Band gaps of crystals of space group P-4m2

I calculated the band gaps of 18 crystals of space group P-4m2 with PBEsol0, using VASP 6.6.1, and collected the results in the following table. For the geometry, structures that had previously been relaxed with PBEsol were used. The mean atomic mass in the table was not a result of the calculations but followed directly from the formula of each crystal.

| crystal | band gap (eV) | mean atomic mass (u) |
|---|---|---|
| La2Pt2BiSb | 1.1 | 166 |
| Hg2TeS | 0.6 | 140 |
| Hg2SeS | 0.8 | 128 |
| YScPt2Sb2 | 1.6 | 128 |
| In4Sb3As | 0.8 | 112 |
| ZnCdTe2 | 2.3 | 108 |
| In4Sb3P | 0.9 | 107 |
| Cd4TeS3 | 2.0 | 84 |
| ZnCdSe2 | 2.4 | 84 |
| Al2GaIn3As6 | 1.9 | 76 |
| Ga2SbP | 1.5 | 73 |
| Al2SbAs | 2.0 | 63 |
| Zn4TeS3 | 2.7 | 61 |
| Zn2SeS | 3.4 | 60 |
| ZnCdO2 | 2.0 | 52 |
| Mg2SeS | 4.4 | 40 |
| TiSiC2 | 2.3 | 25 |
| AlBN2 | 5.0 | 16 |

- At the top end, the band gap of AlBN2 was 5.0 eV. At the bottom end was Hg2TeS, with a band gap of 0.6 eV.
- When the crystals were compared, those with a larger band gap mostly had a lower mean atomic mass.
- ZnCdTe2 and Ga2SbP went against this. With 2.3 eV, ZnCdTe2 had a larger band gap than Ga2SbP, which had 1.5 eV. Even so, the mean atomic mass of ZnCdTe2, 108 u, was higher than that of Ga2SbP, 73 u.
- The 6 crystals that contain antimony had a mean band gap of 1.3 eV, while the mean for the remaining crystals was 2.5 eV.